### Screening films that contain gallium by mean nearest-neighbour distance and surface energy

This screening covered 9 films that contain gallium. Their mean nearest-neighbour distance and surface energy were computed with PET-MAD-S 1.6 in UPET 0.3.1 and are collected in the table.

| crystal | crystal structure | film | mean nearest-neighbour distance (Å) | surface energy (J/m²) |
|---|---|---|---|---|
| GaIn3Sb4(010) | Cm | 6.9 Å | 2.7377 | 0.50 |
| Mg4GaBi(11-20) | R-3m | 4.7 Å | 2.7014 | 0.60 |
| Ga3SbAs2(100) | Imm2 | 8.2 Å | 2.4756 | 0.60 |
| Al2Ga3As5(100) | Imm2 | 4.1 Å | 2.4006 | 0.61 |
| Al2GaSb2As(100) | Imm2 | 10.7 Å | 2.5198 | 0.64 |
| Ga2Au(111) | antifluorite | 3.5 Å | 2.5647 | 0.67 |
| Al2Ga3P5(11-20) | R3m | 7.7 Å | 2.3314 | 0.92 |
| GaInN2(11-20) | P3m1 | 6.6 Å | 1.9395 | 1.41 |
| AlGaO3(11-20) | R-3 | 9.8 Å | 1.8475 | 1.92 |

The highest surface energy in the table, 1.92 J/m², is found for AlGaO3(11-20). At the other end, GaIn3Sb4(010) has the lowest surface energy, 0.50 J/m². Sorting the table by surface energy shows the mean nearest-neighbour distance mostly decreasing as the surface energy increases. The trend has exceptions. Ga2Au(111) has a higher surface energy than Ga3SbAs2(100) (0.67 J/m² against 0.60 J/m²), yet its mean nearest-neighbour distance, 2.5647 Å, is larger than that of Ga3SbAs2(100), 2.4756 Å. If we split the table into crystals that contain antimony and those that do not, the 3 in the first group have a mean surface energy of 0.58 J/m² and the rest a mean of 1.02 J/m².